Calculated distance to the site's neighbours and change in volume per atom for point defects in crystals that contain aluminium

Below are the distance to the site's neighbours and change in volume per atom of 14 point defects in crystals that contain aluminium, each calculated with PET-OMat-S using UPET.

```json
[
  {"crystal": "Al3Cu2", "crystal structure": "P-3m1", "defect": "16.7% Sn", "mean distance to neighbours (Å)": 2.92, "change in volume (%)": 6.978},
  {"crystal": "YAl3O6", "crystal structure": "R3", "defect": "16.7% Ge", "mean distance to neighbours (Å)": 2.19, "change in volume (%)": 6.520},
  {"crystal": "AlGa4P5", "crystal structure": "I-4m2", "defect": "20% Ge", "mean distance to neighbours (Å)": 2.54, "change in volume (%)": 3.276},
  {"crystal": "Al5InAs6", "crystal structure": "Cm", "defect": "Sn-doped, cell of 24 atoms", "mean distance to neighbours (Å)": 2.66, "change in volume (%)": 2.344},
  {"crystal": "CsAlO2", "crystal structure": "Fd-3m", "defect": "Zn-doped, cell of 32 atoms", "mean distance to neighbours (Å)": 1.95, "change in volume (%)": 1.731},
  {"crystal": "LiAl", "crystal structure": "R-3m", "defect": "12.5% Mg, +2% biaxial strain in the (111) plane", "mean distance to neighbours (Å)": 2.83, "change in volume (%)": 1.080},
  {"crystal": "BaTiAl2O6", "crystal structure": "R-3", "defect": "Ge-doped, cell of 40 atoms", "mean distance to neighbours (Å)": 1.94, "change in volume (%)": 0.881},
  {"crystal": "ScAlIn2N4", "crystal structure": "P-42m", "defect": "25% Cd", "mean distance to neighbours (Å)": 2.26, "change in volume (%)": 0.767},
  {"crystal": "AlCu", "crystal structure": "R-3m", "defect": "Pd-doped, cell of 32 atoms", "mean distance to neighbours (Å)": 2.72, "change in volume (%)": 0.620},
  {"crystal": "TiTaAl4", "crystal structure": "Amm2", "defect": "Ge-doped, cell of 36 atoms", "mean distance to neighbours (Å)": 2.86, "change in volume (%)": -0.002},
  {"crystal": "Al3Ga2Sb5", "crystal structure": "C2", "defect": "Si-doped, cell of 30 atoms", "mean distance to neighbours (Å)": 2.65, "change in volume (%)": -0.194},
  {"crystal": "GaAlAs2", "crystal structure": "R3m", "defect": "Si-doped, cell of 28 atoms", "mean distance to neighbours (Å)": 2.42, "change in volume (%)": -0.225},
  {"crystal": "AlIn2Sb2As", "crystal structure": "P3m1", "defect": "12.5% Cd", "mean distance to neighbours (Å)": 2.74, "change in volume (%)": -0.394},
  {"crystal": "AlIn4P5", "crystal structure": "R3m", "defect": "8.33% Zn", "mean distance to neighbours (Å)": 2.40, "change in volume (%)": -1.603}
]
```

The change in volume per atom is largest for Al3Cu2 with 16.7% Sn and smallest for AlIn4P5 with 8.33% Zn, at 6.978 % and -1.603 % respectively. In this table, the change in volume per atom and the distance to the site's neighbours show no clear relation.